The following 13 crystals of space group R32 are listed with their band gaps, as calculated with LDA in the program GPAW 26.7.0. Before these calculations, the structures were relaxed with a different method, r2SCAN. Mean atomic masses are given for reference. They follow from the chemical formulas and are not results of the calculations.

| crystal | mean atomic mass (u) | band gap (eV) |
|---|---|---|
| SiO2 | 20 | 6.504 |
| ScAlO3 | 24 | 4.238 |
| BaAl2B2O7 | 27 | 4.553 |
| Al2PbB2O7 | 33 | 4.296 |
| SrAl2SnO6 | 36 | 0.717 |
| Mg5In | 39 | 0.000 |
| SrHfAl2O6 | 42 | 3.688 |
| V3Cr3Si2 | 46 | 0.000 |
| ZrIn2PbO6 | 62 | 1.759 |
| Hf3Ti3N4 | 74 | 0.000 |
| Ru5Mo3 | 99 | 0.000 |
| ZnIn5 | 107 | 0.000 |
| Nb3Ga2W3 | 121 | 0.000 |

As a rule, a larger band gap goes with a lower mean atomic mass, though the pattern is not strict. The trend does not hold everywhere. Compared with Mg5In, ZrIn2PbO6 has a larger band gap (1.759 eV against 0.000 eV), but its mean atomic mass is higher (62 u against 39 u). Of the crystals listed, 7 contain oxygen. Their mean band gap is 3.679 eV, while that of the others is 0.000 eV.